### Mean nearest-neighbour distance and density of states near the Fermi level in crystals that contain titanium

This table covers 10 crystals that contain titanium. Its columns give the mean nearest-neighbour distance and density of states near the Fermi level. The numbers come from PBE calculations run in VASP 6.6.1.

| crystal | structure | mean nearest-neighbour distance (Å) | DOS within 0.2 eV of the Fermi level (states/eV per atom) |
|---|---|---|---|
| Ti4AlN5 | C2/m | 2.0672 | 0.3 |
| HfTiN | Pmn2_1 | 2.1453 | 0.5 |
| TiNbTe2Se2 | Pm | 2.6443 | 0.6 |
| TiCo2PtSi4 | Pm | 2.3481 | 0.6 |
| TiAl2Cu | R3m | 2.6977 | 0.6 |
| Ti2NbMoN4 | P3m1 | 2.1522 | 0.6 |
| MgZr2TiBi2 | Immm | 2.9922 | 0.7 |
| ZrTi2Cd2Sn2 | Fmmm | 2.8822 | 0.8 |
| Ti2AlGa | Pmmm | 2.8011 | 0.8 |
| TiNbAl4 | F222 | 2.7501 | 1.0 |

Let us start with the mean nearest-neighbour distance. MgZr2TiBi2 has the largest mean nearest-neighbour distance in the table, at 2.9922 Å. Ti4AlN5 has the smallest, at 2.0672 Å. Now compare the mean nearest-neighbour distance with the density of states near the Fermi level. Crystals with a larger mean nearest-neighbour distance mostly have a higher density of states near the Fermi level as well. This is a tendency, not a strict rule. Be careful with this trend. For MgZr2TiBi2, the mean nearest-neighbour distance is 2.9922 Å and the density of states near the Fermi level is 0.7 states/eV per atom. For TiNbAl4, the mean nearest-neighbour distance is 2.7501 Å and the density of states near the Fermi level is 1.0 states/eV per atom. Here the larger mean nearest-neighbour distance comes with a density of states near the Fermi level that is lower. Not every crystal here has been made. Some exist only on paper, and calculations of this kind cannot tell us which ones can be.